**Crystals that contain tungsten: computed minimum optical phonon frequency, Debye temperature and elastic constant C11**

Calculated values of the minimum optical phonon frequency, Debye temperature and elastic constant C11 are reported for 8 crystals that contain tungsten. All calculations were performed with the unnamed plane-wave code at the PBEsol level.

```
crystal,structure,min. optical phonon at Γ (cm⁻¹),elastic Debye temperature (K),C11 (GPa)
WPbSe4,I4_1/a,21.1,122.37,60.3
Cu4W,I4/m,135.3,262.95,263.0
Ta2NbW5,I4/mmm,126.4,340.97,425.9
RuWSi,half-Heusler,213.0,373.21,323.1
TaWMo2,F-43m,187.8,380.82,474.3
NbWSi3Ge,P4mm,144.2,589.21,327.1
HfNbWC3,P3m1,101.7,607.65,572.9
NbW2CN2,P3m1,115.5,617.53,666.3
```

Crystals with a higher Debye temperature tend to show a higher elastic constant C11 as well. An exception is provided by RuWSi and Ta2NbW5: RuWSi has the higher Debye temperature (373.21 K against 340.97 K), yet its elastic constant C11 is lower (323.1 GPa against 425.9 GPa). The upper end of the Debye temperature range is occupied by NbW2CN2 (617.53 K) and the lower end by WPbSe4 (122.37 K). For the 4 crystals that contain niobium, the Debye temperature averages 538.84 K, against 284.84 K for all other entries.